Here are the calculated maximum shift of a host atom, density of states near the Fermi level and outward shift of the neighbours of 10 point defects in crystals that contain zirconium. Method: r2SCAN, run in VASP.

| crystal | crystal structure | defect | max. shift of a host atom (Å) | DOS within 0.4 eV of the Fermi level (states/eV per atom) | mean outward shift of neighbours (Å) |
|---|---|---|---|---|---|
| ZrHfMo2Si2 | Pmc2_1 | Hf-on-Zr antisite, cell of 24 atoms | 0.01 | 0.42 | -0.008 |
| Zr2InC | P6_3/mmc | In vacancy, cell of 31 atoms | 0.03 | 0.37 | 0.001 |
| Zr2AlC | P6_3/mmc | Zr-on-Al antisite, cell of 32 atoms | 0.15 | 0.45 | 0.019 |
| Zr2HfTiN4 | Pmm2 | N vacancy (site 2 of 4), cell of 31 atoms | 0.07 | 0.37 | 0.029 |
| ZrNb3C2N2 | P3m1 | C vacancy (next to 3 Nb and 3 Zr), cell of 31 atoms | 0.06 | 0.38 | 0.044 |
| Zr2Ti2CN3 | R3m | Zr-on-Ti antisite (next to 3 C and 3 N), cell of 32 atoms | 0.06 | 0.33 | 0.056 |
| Zr2Hf2C3N | R3m | C vacancy (next to 3 Hf and 3 Zr), cell of 31 atoms | 0.07 | 0.20 | 0.071 |
| Zr3TaC4 | R-3m | Zr vacancy (site 1 of 2), cell of 31 atoms | 0.09 | 0.23 | 0.088 |
| ZrTiNbN3 | Imm2 | Ti vacancy, cell of 29 atoms | 0.17 | 0.38 | 0.123 |
| Zr4WC5 | R-3m | Zr vacancy (site 2 of 2), cell of 29 atoms | 0.14 | 0.38 | 0.133 |

The maximum shift of a host atom and the outward shift of the neighbours mostly go together: a larger maximum shift of a host atom usually means a larger outward shift of the neighbours. Not all crystals follow this. The Zr-on-Al antisite in Zr2AlC has a larger maximum shift of a host atom than the C vacancy in Zr2Hf2C3N, 0.15 Å against 0.07 Å. Its outward shift of the neighbours, 0.019 Å, is still smaller than the 0.071 Å of the C vacancy in Zr2Hf2C3N. In outward shift of the neighbours, the Hf-on-Zr antisite in ZrHfMo2Si2 sits at the bottom with -0.008 Å. The Zr vacancy in Zr4WC5 sits at the top with 0.133 Å.